**Results for oxygen vacancies in crystals that contain oxygen: outward shift of the neighbours, gap between filled and empty levels and maximum shift of a host atom**

This table lists the outward shift of the neighbours, gap between filled and empty levels and maximum shift of a host atom of 12 oxygen vacancies in crystals that contain oxygen. All values were calculated with r2SCAN in the unnamed plane-wave code.

```
crystal    crystal structure                                                                                defect  mean outward shift of neighbours (Å)  gap between filled and empty levels (eV)  max. shift of a host atom (Å)
MgTiO3                     –                                                    O vacancy, sheet, cell of 29 atoms                                 0.746                                     0.086                           1.59
MnHO2                 P2_1/c                                             O vacancy (3-fold site), cell of 31 atoms                                 0.570                                     0.889                           0.57
K2O             antifluorite                                                           O vacancy, cell of 47 atoms                                 0.213                                     0.993                           0.21
PbTiO3                  P4mm     O vacancy (next to 2 Ti), +2% biaxial strain in the (001) plane, cell of 39 atoms                                 0.160                                     0.261                           0.19
ScNbPb2O6               Amm2                                            O vacancy (next to 2 Sc), cell of 29 atoms                                 0.122                                     1.255                           0.18
W4S3O5                     –                                      O vacancy (site 3 of 4), sheet, cell of 35 atoms                                -0.004                                     0.960                           0.06
YAlO3                   Pnma                                             O vacancy (4-fold site), cell of 39 atoms                                -0.005                                     2.976                           0.04
La2O3                   C2/m  O vacancy (4-fold site), −2.4% biaxial strain in the (10-10) plane, cell of 29 atoms                                -0.012                                     0.379                           0.32
ScGaO3                    Cm                                   O vacancy (next to 1 Ga and 3 Sc), cell of 29 atoms                                -0.044                                     2.361                           0.24
SiO2                P4_2/mnm                                                           O vacancy, cell of 23 atoms                                -0.045                                     4.266                           0.08
Na4SeSO8                F222                                             O vacancy (4-fold site), cell of 27 atoms                                -0.246                                     4.486                           0.28
GaInO3                    Cm                                             O vacancy (site 2 of 6), cell of 29 atoms                                -0.306                                     2.381                           0.44
```

The outward shift of the neighbours spans a range from -0.306 Å for the O vacancy in GaInO3 to 0.746 Å for the O vacancy in MgTiO3. The outward shift of the neighbours and the gap between filled and empty levels mostly move in opposite directions here. Where the outward shift of the neighbours is larger, the gap between filled and empty levels is usually smaller. The tendency does not always hold. For the O vacancy in K2O the outward shift of the neighbours is 0.213 Å, for the O vacancy in La2O3 it is -0.012 Å. The gap between filled and empty levels of the O vacancy in K2O is 0.993 eV, which is larger than the 0.379 eV of the O vacancy in La2O3. The O vacancy in MnHO2 against the O vacancy in PbTiO3 breaks the tendency too. The outward shift of the neighbours is 0.570 Å for the O vacancy in MnHO2 and 0.160 Å for the O vacancy in PbTiO3, so the O vacancy in MnHO2 has the larger outward shift of the neighbours. Even so, the O vacancy in MnHO2 has the larger gap between filled and empty levels, with 0.889 eV against 0.261 eV.